Net spin moment per atom and density of states near the Fermi level of crystals that contain cobalt

What follows is a table of net spin moment per atom and density of states near the Fermi level for 8 crystals that contain cobalt, computed with r2SCAN in the unnamed code.

```json
[
  {"crystal": "MnCo", "structure": "CsCl type", "net moment per atom (μB)": 2.0, "DOS within 0.2 eV of the Fermi level (states/eV per atom)": 0.75},
  {"crystal": "FeCo3Ni3", "structure": "R3m", "net moment per atom (μB)": 1.5, "DOS within 0.2 eV of the Fermi level (states/eV per atom)": 0.91},
  {"crystal": "NbCo4Mo", "structure": "C2/m", "net moment per atom (μB)": 0.9, "DOS within 0.2 eV of the Fermi level (states/eV per atom)": 0.74},
  {"crystal": "Al3FeCo4", "structure": "Im-3m", "net moment per atom (μB)": 0.6, "DOS within 0.2 eV of the Fermi level (states/eV per atom)": 0.35},
  {"crystal": "Al2CoRh", "structure": "C2/m", "net moment per atom (μB)": 0.3, "DOS within 0.2 eV of the Fermi level (states/eV per atom)": 0.53},
  {"crystal": "In2CoNi", "structure": "P4/mmm", "net moment per atom (μB)": 0.3, "DOS within 0.2 eV of the Fermi level (states/eV per atom)": 0.43},
  {"crystal": "Al2CoNi", "structure": "Heusler", "net moment per atom (μB)": 0.3, "DOS within 0.2 eV of the Fermi level (states/eV per atom)": 0.21},
  {"crystal": "Sc2AlCo", "structure": "P4/mmm", "net moment per atom (μB)": 0.2, "DOS within 0.2 eV of the Fermi level (states/eV per atom)": 0.46}
]
```

FeCo3Ni3 has the highest density of states near the Fermi level in the table, at 0.91 states/eV per atom. The lowest density of states near the Fermi level belongs to Al2CoNi, at 0.21 states/eV per atom. There is a tendency for a larger net spin moment per atom to go with a higher density of states near the Fermi level. It is a tendency, not a strict rule.

Compare Al3FeCo4 with Al2CoRh: the net spin moment per atom is 0.6 μB for Al3FeCo4 and 0.3 μB for Al2CoRh, so Al3FeCo4 has the larger net spin moment per atom. Even so, its density of states near the Fermi level of 0.35 states/eV per atom is lower than the 0.53 states/eV per atom of Al2CoRh. The 4 crystals that contain aluminium have a mean density of states near the Fermi level of 0.39 states/eV per atom, the others one of 0.71 states/eV per atom.